We ran PBEsol calculations in VASP for 11 crystals that contain niobium, and the table gives their basal-plane product of resistivity and mean free path, shear modulus and basal-plane Drude plasma energy.

| crystal | basal-plane product of resistivity and mean free path (×10⁻¹⁶ Ω m²) | shear modulus (GPa) | basal-plane Drude plasma energy (eV) |
|---|---|---|---|
| NbV (P4/mmm) | 4.2 | 25.62 | 7.3 |
| Nb2CN (P4/mmm) | 5.8 | 190.65 | 8.5 |
| Nb2CuRu (P4/mmm) | 8.0 | 53.78 | 5.5 |
| TiNb2CN2 (P-6m2) | 8.2 | 168.24 | 4.4 |
| NbW2 (I4/mmm) | 8.7 | 122.99 | 7.3 |
| Nb2VCN2 (P-6m2) | 10.6 | 195.43 | 4.4 |
| NbGa2 (P6/mmm) | 14.5 | 39.05 | 4.5 |
| TaNbN2 (P-3m1) | 15.7 | 204.88 | 4.7 |
| ZrNbCN (P3m1) | 29.2 | 162.16 | 3.0 |
| ZrNbN (P3m1) | 30.2 | 98.26 | 2.6 |
| NbP (WC type) | 46.0 | 120.61 | 2.0 |

We see no clear relation between the basal-plane product of resistivity and mean free path and the shear modulus here. Of all entries, TaNbN2 has the highest shear modulus (204.88 GPa) and NbV the lowest shear modulus (25.62 GPa). A mean shear modulus of 169.94 GPa holds for the 6 crystals that contain nitrogen, compared with 72.41 GPa for the others.

Keep in mind that these calculations say nothing about whether every crystal here can actually be made. Some exist only on paper.